PBE calculations in SIESTA 5.4.2 give the ionisation energy, band gap and electron affinity shown below for 6 films with (111) faces.

| crystal | crystal structure | film | ionisation energy (eV) | band gap (eV) | electron affinity (eV) |
|---|---|---|---|---|---|
| Na2Li8O5(111) | – | 13 Å, Na at the surface | 1.0 | 0.61 | 0.4 |
| Na2O(111) | antifluorite | 19.2 Å | 2.8 | 1.74 | 1.0 |
| Ge3H(111) | – | 10 Å, H-capped, H at the surface | 4.3 | 0.69 | 3.6 |
| Si(111) | diamond | 15.7 Å, H-capped | 4.8 | 0.95 | 3.8 |
| PbF2(111) | fluorite | 3.5 Å | 6.7 | 3.55 | 3.1 |
| CdF2(111) | fluorite | 19.0 Å | 8.0 | 3.00 | 5.0 |

Where the band gap is larger, the ionisation energy is usually higher too. This does not hold for Na2O(111) and Ge3H(111). Although Na2O(111) has the larger band gap (1.74 eV against 0.69 eV), its ionisation energy of 2.8 eV is lower than the 4.3 eV of Ge3H(111).